### Computed volume per atom and minimum direct gap for crystals that contain fluorine

For 7 crystals that contain fluorine, the table gives volume per atom and minimum direct gap as calculated with revPBE+D3(BJ) in SIESTA. Mean atomic masses are taken from the formula and are not results of the calculations.

```
crystal           volume per atom (Å³)  minimum direct gap (eV)  mean atomic mass (u)
H4NF (P6_3mc)                   10.215                     6.75                  6.17
Na3Li2F5 (R-3m)                 10.815                     7.10                 17.78
Na3Ag2F5 (R-3m)                 13.700                     1.99                 37.97
K2NaAlF6 (Fm-3m)                13.776                     7.23                 24.22
K2Na3F5 (R-3m)                  15.319                     6.28                 24.22
SrF2 (Pnma)                     15.326                     7.21                 41.87
KF (rock salt)                  19.297                     6.40                 29.05
```

In this table the mean atomic mass and the minimum direct gap show no clear relation. Looking at the minimum direct gap alone, the range runs from 1.99 eV for Na3Ag2F5 to 7.23 eV for K2NaAlF6.